I calculated the band gap and effective hole mass of 6 crystals that contain cadmium with LDA, using CP2K, and the values are collected below. All structures come from an earlier relaxation with PBEsol. The mean atomic mass requires no calculation beyond the formula itself.

```
crystal             band gap (eV)  mean atomic mass (u)  hole mass (mₑ)
NaLaCd4P4 (P2/m)              0.7                    74           0.177
Zn3Cd2Te4Se (R3m)             0.5                   101           0.196
Cd7Se2S5 (I-4m2)              0.6                    79           0.201
Zn4CdS5 (R3m)                 1.4                    53           0.465
Mg4ZnCdO6 (P-3m1)             2.0                    31           1.329
MgCr4CdSe8 (F-43m)            0.4                    70           1.647
```

In general, where the mean atomic mass is higher, the band gap tends to be smaller. This does not hold for Cd7Se2S5 and MgCr4CdSe8. With 79 u against 70 u, Cd7Se2S5 has the higher mean atomic mass, yet its band gap is larger: 0.6 eV against 0.4 eV. For the 3 crystals that contain selenium, the band gap averages 0.5 eV, while the others average 1.4 eV.